Density and volume per atom across crystals that contain platinum

For 10 crystals that contain platinum, RPBE calculations in SIESTA 5.4.2 yield the density and volume per atom shown in the table. The mean atomic mass does not come from the calculations. It follows directly from the formula.

```
crystal           density (g/cm³)  mean atomic mass (u)  volume per atom (Å³)
LiPtClO6 (P312)              5.27                  37.1                 11.68
Ti3PtSi4 (Pm)                6.14                  56.4                 15.25
Al4CuPt (I422)               6.35                  61.1                 15.97
Ni3PdPt4Si8 (Pm)             9.24                  80.5                 14.47
Ni3PtSn4 (R3m)               9.51                 105.7                 18.46
NiPd4PtSi3 (Pm)              9.76                  84.9                 14.44
Zr2AgPt (P4/mmm)            10.07                 121.3                 20.00
PtS (P4_2/m)                10.54                 113.6                 17.89
CoPtB2 (I-4m2)              11.95                  68.9                  9.58
Nb7Pt6 (R-3m)               13.41                 140.1                 17.34
```

At 20.00 Å³, the volume per atom of Zr2AgPt is the largest in the set. CoPtB2 has the smallest, 9.58 Å³. Crystals with a larger volume per atom mostly have a higher mean atomic mass as well. The trend fails for Al4CuPt against NiPd4PtSi3: Al4CuPt leads in volume per atom (15.97 Å³ against 14.44 Å³), but its mean atomic mass is lower (61.1 u against 84.9 u). The tendency also fails for Ti3PtSi4 relative to CoPtB2. The volume per atom of Ti3PtSi4 is larger, at 15.25 Å³ against 9.58 Å³, but its mean atomic mass is lower, at 56.4 u against 68.9 u. Calculations of this kind do not show whether all of these crystals can be made, and some of them exist only on paper.